### Computed elastic constant C11, formation energy and elastic constant C44 in crystals of space group F-43m

All elastic constant C11, formation energy and elastic constant C44 values in the following table come from PET-OMAD-S calculations in UPET. The table covers 12 crystals of space group F-43m.

| crystal | C11 (GPa) | formation energy (eV/atom) | C44 (GPa) |
|---|---|---|---|
| MgInAgSn | 44 | 0.004 | 7.5 |
| MgIn4CdTe8 | 50 | -0.314 | 19.3 |
| MgAgAuSn | 66 | -0.228 | 15.3 |
| LiPdRhBi | 88 | -0.316 | 48.0 |
| Li2AlPd | 92 | -0.509 | 47.5 |
| LiGaInPt | 108 | -0.539 | 42.9 |
| MgZrGaRu | 146 | -0.334 | 59.4 |
| TiNbMo2 | 276 | -0.092 | 35.2 |
| HfTlIrRu | 280 | -0.262 | 113.0 |
| Si7SnC8 | 335 | -0.074 | 188.0 |
| Si5PbN8 | 410 | -0.705 | 245.1 |
| Si5CN8 | 567 | -0.731 | 172.0 |

No crystal in the table has an elastic constant C44 above that of Si5PbN8 (245.1 GPa) or below that of MgInAgSn (7.5 GPa). On the whole, elastic constant C11 rises with elastic constant C44 in this table, though not in every case. There are exceptions, such as LiPdRhBi and TiNbMo2: LiPdRhBi has the higher elastic constant C44 (48.0 GPa against 35.2 GPa), yet its elastic constant C11 is lower (88 GPa against 276 GPa). The 3 crystals that contain silicon have a mean elastic constant C44 of 201.7 GPa. For the others the mean is 43.1 GPa.